Minimum direct gap and electron affinity of single layers

The table lists minimum direct gap and electron affinity for 14 single layers. All values were calculated with PBEsol in VASP.

```
crystal       minimum direct gap (eV)  electron affinity (eV)
Na2SnH6O6                        4.00                   1.995
HfSnO3                           3.79                   2.058
CaHBr                            4.07                   2.696
Al3P2N                           1.88                   2.938
MgZnBr4                          3.64                   3.583
CuBr                             1.68                   3.603
CaZnCl4                          4.31                   3.688
ZrBr2                            0.60                   3.718
InBr3                            3.06                   4.248
ZrTe2I2                          1.01                   4.341
ZnHgBr4                          2.08                   4.756
ThTe3                            0.75                   4.963
CdBi2S4                          1.53                   5.131
Zn3SiPb2Cl18                     1.52                   6.133
```

Where the electron affinity is larger, the minimum direct gap is usually smaller. Against this trend, the minimum direct gap of CdBi2S4 (1.53 eV) is larger than that of ZrBr2 (0.60 eV), even though the electron affinity of CdBi2S4 (5.131 eV) is larger than that of ZrBr2 (3.718 eV).

Another exception is given by CaZnCl4 and HfSnO3. The electron affinity of CaZnCl4 is larger, at 3.688 eV against 2.058 eV, but its minimum direct gap of 4.31 eV is larger than that of HfSnO3, which is 3.79 eV. The largest minimum direct gap is found for CaZnCl4 (4.31 eV), the smallest for ZrBr2 (0.60 eV). With almost equal electron affinity, 3.583 eV for MgZnBr4 and 3.603 eV for CuBr, the two still differ clearly in minimum direct gap (3.64 eV and 1.68 eV).